Using PET-OMat-S in UPET, the distance to the site's neighbours and change in volume per atom were calculated for 9 point defects in crystals that contain tungsten, and the results are tabulated below.

```
crystal   crystal structure                                                             defect  mean distance to neighbours (Å)  change in volume (%)
Li2WO4               spinel                                          V-doped, cell of 28 atoms                            1.751                −1.834
WP2                  Cmc2_1                                                            12.5% C                            1.876                −5.099
WTeO6                   R-3  V-doped, +1% biaxial strain in the (0001) plane, cell of 32 atoms                            1.909                 0.175
Ir3WO8                 Immm                                         Al-doped, cell of 24 atoms                            1.957                −1.867
TaW2MoN4               Amm2                                                            12.5% C                            2.205                 0.194
Ti4WC5                 R-3m                                                             25% Nb                            2.229                 2.419
WSnO5                    C2                                         Bi-doped, cell of 28 atoms                            2.242                 2.768
HfWN2                 P-6m2                                                           11.1% Zr                            2.338                 0.237
TaWMo2                 P2/m                                                             25% Zr                            2.811                 1.011
```

On the whole, the change in volume per atom rises with the distance to the site's neighbours. HfWN2 with 11.1% Zr and Ti4WC5 with 25% Nb run against this: HfWN2 with 11.1% Zr has the larger distance to the site's neighbours (2.338 Å against 2.229 Å), yet its change in volume per atom is smaller, 0.237 % against 2.419 %. Compare WP2 with 12.5% C and V-doped WTeO6: close in distance to the site's neighbours (1.876 Å, 1.909 Å), they are well apart in change in volume per atom (−5.099 %, 0.175 %). The 4 crystals that contain oxygen have a mean distance to the site's neighbours of 1.965 Å, against 2.292 Å for the others. Values of distance to the site's neighbours range from 1.751 Å for V-doped Li2WO4 to 2.811 Å for TaWMo2 with 25% Zr.